**Distance to the site's neighbours, change in volume per atom and substitution energy of point defects in crystals that contain magnesium from calculation**

Calculations with SevenNet at the SevenNet-l3i5 level yielded the distance to the site's neighbours, change in volume per atom and substitution energy reported below for 7 point defects in crystals that contain magnesium.

| crystal | crystal structure | defect | mean distance to neighbours (Å) | change in volume (%) | substitution energy (eV) |
|---|---|---|---|---|---|
| Mg5ZnO6 | C2/m | Cl-doped, cell of 24 atoms | 2.3475 | 6.76 | 5.160 |
| MgF2 | rutile | O-doped, cell of 24 atoms | 2.0625 | 0.80 | 4.086 |
| Ca3LiMgB3N6 | R-3m | C-doped, cell of 28 atoms | 1.4389 | 2.07 | 3.448 |
| MgIn2S4 | spinel | Ag-doped, cell of 28 atoms | 2.5425 | 0.37 | 2.646 |
| MgB2 | P6/mmm | Sn-doped, cell of 72 atoms | 2.5245 | 0.71 | 1.486 |
| MgCdS2 | P3m1 | In-doped, cell of 36 atoms | 2.5056 | 0.30 | 0.247 |
| MgHgTeSe | R3m | Cu-doped, cell of 28 atoms | 2.5089 | -2.90 | 0.234 |

In general, a larger change in volume per atom goes along with a higher substitution energy in this set. For C-doped Ca3LiMgB3N6 and O-doped MgF2 the tendency does not hold. With 2.07 %, the change in volume per atom of C-doped Ca3LiMgB3N6 is larger than the 0.80 % of O-doped MgF2, yet its substitution energy, 3.448 eV, is lower than 4.086 eV. Among the crystals in the table, Cl-doped Mg5ZnO6 has the highest substitution energy (5.160 eV), whereas Cu-doped MgHgTeSe has the lowest (0.234 eV).